# Computed degree of spin polarisation near the Fermi level, maximum atomic spin moment, lattice parameter a and density for crystals of space group P-3m1

I ran PBE calculations in VASP for 7 crystals of space group P-3m1, and the table below gives the degree of spin polarisation near the Fermi level, maximum atomic spin moment, lattice parameter a and density that came out of them. The volumes from PBE are usually slightly larger than measured ones, and the densities correspondingly slightly too low.

| crystal | degree of spin polarisation (%) | max. spin moment of an atom (μB) | a (Å) | density (g/cm³) |
|---|---|---|---|---|
| GdMn2Sb2 | 75.2 | 6.8 | 4.44 | 6.8 |
| YMn2Sb2 | 69.4 | 3.8 | 4.42 | 6.0 |
| LuMn2Sb2 | 69.2 | 3.7 | 4.36 | 7.4 |
| ScMn2Sb2 | 25.7 | 3.0 | 4.21 | 6.2 |
| CrWSb2 | 60.9 | 3.0 | 4.03 | 9.5 |
| NbCr2C3 | 36.8 | 1.6 | 3.05 | 6.7 |
| HfVN2 | 18.9 | 1.0 | 3.01 | 10.1 |

Of all the crystals in the table, GdMn2Sb2 has the highest degree of spin polarisation near the Fermi level, at 75.2 %, while HfVN2 has the lowest, at 18.9 %. The degree of spin polarisation near the Fermi level follows the maximum atomic spin moment fairly well, in the sense that crystals whose maximum atomic spin moment is larger mostly have a higher degree of spin polarisation near the Fermi level too. Not every pair fits, though. ScMn2Sb2 has a maximum atomic spin moment of 3.0 μB and NbCr2C3 one of 1.6 μB, so ScMn2Sb2 is the one with the larger maximum atomic spin moment, and still its degree of spin polarisation near the Fermi level of 25.7 % is lower than the 36.8 % of NbCr2C3.